This section reports the electron affinity and minimum direct gap of 8 films that contain nitrogen. The values were calculated with GPAW, using PBE+D3(BJ). These calculations start from structures relaxed with a different method, PBEsol.

```
crystal	crystal structure	film	electron affinity (eV)	minimum direct gap (eV)
GaInN2(11-20)	P3m1	5.0 Å	4.626	0.65
GaInAsN(11-20)	P3m1	5.6 Å	4.546	0.79
Si15As2N18(0001)	–	7 Å, As at the surface	4.144	1.30
Ga2PN(11-20)	P3m1	5.3 Å	4.288	1.30
Si15Sb2N18(0001)	–	7 Å, Sb at the surface	3.691	1.57
Si3N4(0001)	–	7 Å, N at the surface	3.820	1.95
ZnSiN2(100)	Pna2_1	10.5 Å	3.460	2.08
AlGa2N3(010)	Imm2	14.2 Å	3.683	2.28
```

Of the crystals listed, GaInN2(11-20) has the largest electron affinity, 4.626 eV, and ZnSiN2(100) has the smallest electron affinity, 3.460 eV. In general, the electron affinity is smaller where the minimum direct gap is larger. This does not hold for Si3N4(0001) compared with Si15Sb2N18(0001). With a larger minimum direct gap, 1.95 eV versus 1.57 eV, Si3N4(0001) nonetheless has a larger electron affinity, 3.820 eV versus 3.691 eV. Averaged over the 4 crystals that contain silicon, the electron affinity is 3.779 eV. For the remaining crystals the mean is 4.286 eV.